## Young's modulus and elastic constant C12 of crystals that contain tungsten

The Young's modulus and elastic constant C12 given here for 15 crystals that contain tungsten are calculated values, obtained with EAM in LAMMPS.

```
crystal           Young's modulus (GPa)  C12 (GPa)
Ta8W (I4/mmm)                    197.04      166.1
TaW6 (R-3)                       367.87      196.4
Pd4W (I4/m)                       98.57      135.3
Pd7W (Fm-3m)                     110.65      154.8
AlPtW6 (Pm-3)                    329.20      167.8
WMo3 (P4/mmm)                    344.36      220.5
AgW4 (I4/mmm)                    295.62      205.3
TiCo4W (P-6m2)                   177.40      142.2
CoW7 (Im-3m)                     356.59      185.4
Ti2NiW (P4/mmm)                  171.73      131.7
NiW3 (Fm-3m)                     301.32      171.7
W3Mo4 (R3m)                      356.78      200.9
AgW3 (R-3m)                      293.42      185.3
Ti2TaW5 (I4/mmm)                 287.75      170.3
TiTaW2 (P4mm)                    255.44      163.3
```

As a rule, crystals whose Young's modulus is higher also have a higher elastic constant C12. The tendency is not followed by TaW6 and WMo3. Although the Young's modulus of TaW6 is higher (367.87 GPa against 344.36 GPa), its elastic constant C12 is lower than that of WMo3 (196.4 GPa against 220.5 GPa). The elastic constant C12 ranges from 131.7 GPa for Ti2NiW to 220.5 GPa for WMo3.